For 9 crystals of space group Cmmm, the table gives the density of states near the Fermi level, volume per atom and formation energy. These are calculated values, obtained with r2SCAN+SOC in the unnamed plane-wave code. We include the mean atomic mass for reference. It comes from the chemical formula, not from the calculations.

| crystal | mean atomic mass (u) | DOS within 0.2 eV of the Fermi level (states/eV per atom) | volume per atom (Å³) | formation energy (eV/atom) |
|---|---|---|---|---|
| V5Al | 46.95 | 0.887 | 13.6 | −0.1308 |
| ZrMo3N4 | 54.39 | 0.551 | 10.5 | −0.5933 |
| V5Ru | 59.30 | 0.961 | 13.2 | −0.2458 |
| Mo4C3 | 59.98 | 0.406 | 11.2 | −0.0611 |
| V5Sn | 62.24 | 0.863 | 14.4 | −0.0571 |
| V5Au | 75.28 | 0.879 | 13.8 | −0.0722 |
| TiTaMo4 | 102.10 | 0.560 | 16.0 | −0.1761 |
| TaWMo4 | 124.77 | 0.449 | 16.0 | −0.0990 |
| Hf2TaN | 137.98 | 0.389 | 16.2 | −0.8493 |

The volume per atom ranges from 10.5 Å³ for ZrMo3N4 up to 16.2 Å³ for Hf2TaN. Crystals with a larger volume per atom mostly have a higher mean atomic mass as well. V5Al and Mo4C3 go against this. Although V5Al has the larger volume per atom of the two (13.6 Å³ and 11.2 Å³), its mean atomic mass of 46.95 u is lower than the 59.98 u of Mo4C3. If we take the 3 crystals that contain tantalum, their volume per atom averages 16.1 Å³. For the rest of the table the average is 12.8 Å³.